Mean nearest-neighbour distance and formation energy in crystals that contain germanium

The following table gives mean nearest-neighbour distance and formation energy for 8 crystals that contain germanium. Each value is a calculated one. The method is MACE-MPA-0+D3(BJ), and the program is MACE.

```
crystal	structure	mean nearest-neighbour distance (Å)	formation energy (eV/atom)
ZnGeN2	R3m	1.89	-0.1597
GeS2	Ibam	2.25	-0.3915
LaYGeI2	R3m	3.06	-1.4741
GeO2	P4_12_12	1.76	-1.8138
HfGe3O8	C2/m	1.92	-2.3029
SiGeO4	Pmn2_1	1.82	-2.3739
HfGeO4	Ima2	1.81	-2.5383
Si2GeO6	C2	1.64	-2.6040
```

In this table, the mean nearest-neighbour distance of LaYGeI2 is the largest, at 3.06 Å. That of Si2GeO6 is the smallest, at 1.64 Å. In most cases, a higher formation energy comes with a larger mean nearest-neighbour distance.

An exception is ZnGeN2. Its formation energy of -0.1597 eV/atom is higher than the -1.4741 eV/atom of LaYGeI2. Its mean nearest-neighbour distance of 1.89 Å is smaller than the 3.06 Å of LaYGeI2. GeO2 likewise goes against the tendency when set beside SiGeO4. Its formation energy of -1.8138 eV/atom exceeds the -2.3739 eV/atom of SiGeO4. However, the mean nearest-neighbour distance of GeO2 is smaller: 1.76 Å, against 1.82 Å for SiGeO4.